Calculated minimum optical phonon frequency and Debye temperature for crystals that contain gallium

Calculated with PBE in the unnamed plane-wave code, the minimum optical phonon frequency and Debye temperature of 9 crystals that contain gallium are collected in the table below. Unlike the other columns, the mean atomic mass follows directly from the formula.

```
crystal      structure  mean atomic mass (u)  min. optical phonon at Γ (cm⁻¹)  elastic Debye temperature (K)
Al3GaO6             R3                  24.7                           203.15                          842.1
Sr2GaSbO6       P4/mmm                  46.3                            82.27                          543.1
Sc3GaIn2N6          R3                  43.2                           104.11                          444.3
GaPb2SbO6       P4/mmm                  70.2                           -66.08                          401.0
AlGaBAs3          P3m1                  55.4                            60.33                          396.0
Ga6As             R-3m                  70.5                            42.76                          268.8
Ga3InSb4          Amm2                 101.4                            34.08                          225.2
LiGaAsCl    I2_12_12_1                  46.8                            48.84                          216.1
GaIn2Sb2N         P3m1                  92.8                            32.61                          205.8
```

Of all entries, Al3GaO6 reaches the highest Debye temperature (842.1 K) and GaIn2Sb2N the lowest (205.8 K). Crystals with a higher mean atomic mass mostly have a lower Debye temperature. GaPb2SbO6 and LiGaAsCl run against this tendency: GaPb2SbO6 has the higher mean atomic mass (70.2 u against 46.8 u), yet its Debye temperature is higher, 401.0 K against 216.1 K. Of the crystals listed, 3 contain oxygen. Their mean Debye temperature is 595.4 K, while that of the others is 292.7 K.

Negative values in the phonon table denote imaginary frequencies. They show that the structure is not stable in this form. Such calculations leave open whether all of these crystals can be made. A few exist only on paper.